# Table of calculated maximum atomic spin moment, defect formation energy and gap between filled and empty levels: point defects in crystals that contain magnesium

Using SIESTA with PBE, we calculated the maximum atomic spin moment, defect formation energy and gap between filled and empty levels of 9 point defects in crystals that contain magnesium. The table summarizes the values.

```
crystal     crystal structure                                                                   defect  max. spin moment of an atom (μB)  defect formation energy (eV)  gap between filled and empty levels (eV)
SrMg2FeH8               P-3m1                               H vacancy (next to 1 Fe), cell of 35 atoms                               0.6                           1.5                                       0.8
MgMo2P2O10                 P1                                P vacancy (site 1 of 2), cell of 29 atoms                               0.8                           1.4                                       0.2
MgO                  wurtzite  Mg vacancy, +2.25% biaxial strain in the (0001) plane, cell of 35 atoms                               0.4                           3.2                                       0.0
MgZnO2                   Cmmm                                             Mg vacancy, cell of 31 atoms                               0.4                           8.3                                       0.0
MgCdS2                   P3m1                                             Cd vacancy, cell of 35 atoms                               0.4                           4.2                                       0.0
MgF2                   rutile    Mg vacancy, +1.5% biaxial strain in the (001) plane, cell of 23 atoms                               0.4                           1.7                                       0.0
Mg2SiGeO6                  R3                                             Ge vacancy, cell of 39 atoms                               0.6                           9.6                                       0.0
MgSnN2                   P3m1     Mg vacancy, −2% biaxial strain in the (0001) plane, cell of 35 atoms                               0.5                           6.2                                       0.0
RbMgF3       cubic perovskite                                             Rb vacancy, cell of 34 atoms                               0.1                           6.6                                       0.0
```

In most cases, a larger gap between filled and empty levels goes together with a lower defect formation energy. Compare the H vacancy in SrMg2FeH8 and the P vacancy in MgMo2P2O10: the gap between filled and empty levels is larger for the H vacancy in SrMg2FeH8 (0.8 eV as opposed to 0.2 eV), yet the defect formation energy of the H vacancy in SrMg2FeH8 is higher, at 1.5 eV against 1.4 eV. The defect formation energy ranges from 1.4 eV for the P vacancy in MgMo2P2O10 to 9.6 eV for the Ge vacancy in Mg2SiGeO6. Each defect is neutral, and the pure elements serve as the source and sink for the atoms exchanged.